**Calculated densities of states near the Fermi level for crystals of space group P-6m2**

This table covers 6 crystals of space group P-6m2. It gives their densities of states near the Fermi level, calculated with r2SCAN+D3(BJ). The program was VASP. Structures: relaxed first with PBE, a separate method. The mean atomic mass is not a calculated result. It follows from the formula.

| crystal | DOS within 0.2 eV of the Fermi level (states/eV per atom) | mean atomic mass (u) |
|---|---|---|
| In2CdGeO6 | 0.1 | 51.07 |
| In2CdSnO6 | 0.1 | 55.68 |
| In2SbAs3 | 0.4 | 96.03 |
| CdAuSn2 | 0.5 | 136.70 |
| LiGd2ZnIn2 | 0.5 | 102.74 |
| LiLu2ZnIn2 | 0.7 | 108.65 |

In most cases a higher mean atomic mass goes with a higher density of states near the Fermi level. This is a tendency, not a law. An exception: CdAuSn2 has a higher mean atomic mass than LiLu2ZnIn2 (136.70 u against 108.65 u). Its density of states near the Fermi level is lower all the same (0.5 states/eV per atom against 0.7 states/eV per atom). Crystals that contain cadmium: 3 entries, mean density of states near the Fermi level 0.2 states/eV per atom. All others: mean density of states near the Fermi level 0.5 states/eV per atom.